This table gives calculated values, not measured ones: the energy above the bulk, electron affinity and ionisation energy of 20 sheets that contain tin, obtained with r2SCAN+D3(BJ) in GPAW 26.7.0.

```
crystal              form  energy above the bulk (J/m²)  electron affinity (eV)  ionisation energy (eV)
SnF4         single layer                         0.437                   5.995                  11.209
SnS2             3 layers                         0.291                   5.259                   7.060
ZrSn3S8      single layer                         0.295                   5.828                   6.966
HfSn3S8          2 layers                         0.300                   5.754                   6.933
Zr2HfSnS8        2 layers                         0.332                   5.588                   6.848
Sn2SeS3          2 layers                         0.293                   5.120                   6.590
SnSeS            3 layers                         0.296                   5.225                   6.488
HfSnSe2S2        2 layers                         0.307                   6.248                   6.417
SnPbI6           2 layers                         0.190                   5.326                   6.385
Hf2Sn2Se5S3  single layer                         0.306                   5.128                   6.348
PtSnS4           2 layers                         0.331                   5.095                   6.345
Sn2Se3S      single layer                         0.288                   5.202                   6.338
Sn4TeSe4S3   single layer                         0.283                   5.239                   6.261
SnH4N2F2         2 layers                         0.522                   2.109                   6.200
GeSn3Se8     single layer                         0.301                   5.454                   6.175
PtSnSe2S2        2 layers                         0.349                   4.825                   6.144
Pt2SnSe4S2       2 layers                         0.328                   4.555                   6.026
BaSnF4       single layer                         0.268                   1.360                   5.916
Sn3TeSe8     single layer                         0.281                   5.168                   5.756
SnO              4 layers                         0.496                   3.883                   4.290
```

The table shows a tendency for the electron affinity to increase along with the ionisation energy. The tendency does not hold between Sn2SeS3 and GeSn3Se8: the ionisation energy is 6.590 eV for Sn2SeS3 and 6.175 eV for GeSn3Se8, but the electron affinity is 5.120 eV for Sn2SeS3 and 5.454 eV for GeSn3Se8, so Sn2SeS3 has the smaller electron affinity. Among the 3 crystals that contain fluorine, the mean electron affinity is 3.155 eV, against 5.229 eV for all other entries.